# Computed band gap, density and volume per atom of crystals of space group Fm-3m

Calculations with PBE in Quantum ESPRESSO 7.5 were carried out for 12 crystals of space group Fm-3m. The table lists the resulting band gap, density and volume per atom.

<table>
<tr><th>crystal</th><th>band gap (eV)</th><th>density (g/cm³)</th><th>volume per atom (Å³)</th></tr>
<tr><td>Pt7Sb</td><td>0.00</td><td>19.0</td><td>16.239</td></tr>
<tr><td>Ta3Nb</td><td>0.00</td><td>14.5</td><td>18.244</td></tr>
<tr><td>TaW3</td><td>0.00</td><td>18.4</td><td>16.539</td></tr>
<tr><td>NbVIr6</td><td>0.00</td><td>18.5</td><td>14.578</td></tr>
<tr><td>Ba2LaIrO6</td><td>0.00</td><td>7.2</td><td>16.171</td></tr>
<tr><td>Cs2SnI6</td><td>0.25</td><td>4.4</td><td>48.570</td></tr>
<tr><td>Na3Sb</td><td>0.40</td><td>3.0</td><td>26.715</td></tr>
<tr><td>Li3Sb</td><td>0.71</td><td>3.4</td><td>17.501</td></tr>
<tr><td>K3MoI6</td><td>1.44</td><td>3.5</td><td>46.422</td></tr>
<tr><td>LiScAg2Cl6</td><td>1.65</td><td>3.3</td><td>23.855</td></tr>
<tr><td>K2LuAgCl6</td><td>3.44</td><td>3.2</td><td>29.635</td></tr>
<tr><td>K2LiScCl6</td><td>3.76</td><td>2.2</td><td>25.868</td></tr>
</table>

A larger band gap mostly went together with a lower density. The trend did not hold for K3MoI6 compared with Na3Sb. Although K3MoI6 had the larger band gap (1.44 eV versus 0.40 eV), its density (3.5 g/cm³) was higher than that of Na3Sb (3.0 g/cm³). Of the entries, 3 contain chlorine. Their mean density was 2.9 g/cm³, against 10.2 g/cm³ for the others.

PBE usually gave volumes slightly larger than measured, and therefore densities slightly too low.